The table below lists density and lattice parameter b for 6 crystals of space group C2/m that contain selenium, all calculated with CHGNet 0.3.0+D3(BJ) in the chgnet package.

```
crystal    density (g/cm³)   b (Å)
GeSn2Se6             6.100  3.8239
Al2Se3               4.420  3.7741
SnSeS                5.405  3.7683
ZrPtSe2S2            6.912  3.7320
WMoSe4               8.287  3.2856
W2SeS3               8.239  3.1864
```

For the lattice parameter b, the extremes are GeSn2Se6 (3.8239 Å) and W2SeS3 (3.1864 Å). As a rule, crystals with a larger lattice parameter b here have a lower density, though not every pair follows it. The tendency does not hold for GeSn2Se6 compared with Al2Se3. Although the lattice parameter b of GeSn2Se6 is larger, at 3.8239 Å against 3.7741 Å, its density of 6.100 g/cm³ is higher than the 4.420 g/cm³ of Al2Se3.